# Calculated longitudinal speed of sound, density and mean nearest-neighbour distance for crystals that contain iron

For 13 crystals that contain iron we have calculated the longitudinal speed of sound, density and mean nearest-neighbour distance with SevenNet-l3i5, using SevenNet, and the results are collected in the following table.

\begin{tabular}{lrrr}
\hline
crystal & longitudinal speed of sound (km/s) & density (g/cm³) & mean nearest-neighbour distance (Å) \\
\hline
FePb2 (I4/mcm) & 2.793 & 11.7 & 2.89 \\
FeNiPdPt (Pmmm) & 4.476 & 12.6 & 2.66 \\
FeNiPt2 (P2/m) & 4.679 & 15.2 & 2.66 \\
FeRu5Sn6 (C2/m) & 4.463 & 9.0 & 2.65 \\
TiTaFe2 (Heusler) & 5.063 & 10.3 & 2.61 \\
ThFeSe3 (Cmcm) & 4.243 & 8.5 & 2.57 \\
Ta5NbFe7 (R3m) & 4.945 & 12.6 & 2.57 \\
MnFe3CoPd3 (Pmm2) & 5.095 & 9.2 & 2.55 \\
Fe3Co4Ni (P-6m2) & 5.669 & 8.5 & 2.49 \\
Mn3Fe3Ge2 (R-3m) & 5.849 & 8.4 & 2.47 \\
CrAlFe2 (Heusler) & 6.310 & 6.9 & 2.46 \\
Fe3Co3Ni4Pd2 (Cm) & 5.407 & 9.5 & 2.45 \\
FeCoB2 (Amm2) & 7.500 & 7.2 & 1.99 \\
\hline
\end{tabular}

The table suggests that the mean nearest-neighbour distance generally runs against the longitudinal speed of sound: crystals whose longitudinal speed of sound is higher mostly have a mean nearest-neighbour distance that is smaller. FeNiPt2 is one case that doesn't fit. Its longitudinal speed of sound of 4.679 km/s is higher than the 4.243 km/s of ThFeSe3. Its mean nearest-neighbour distance of 2.66 Å is larger than the 2.57 Å of ThFeSe3. Splitting the table into the 4 crystals that contain cobalt and those that do not, we find mean values of the longitudinal speed of sound of 5.918 km/s and 4.758 km/s respectively.

Calculations of this type leave open whether all the crystals listed can be made, and some of them have so far existed only on paper.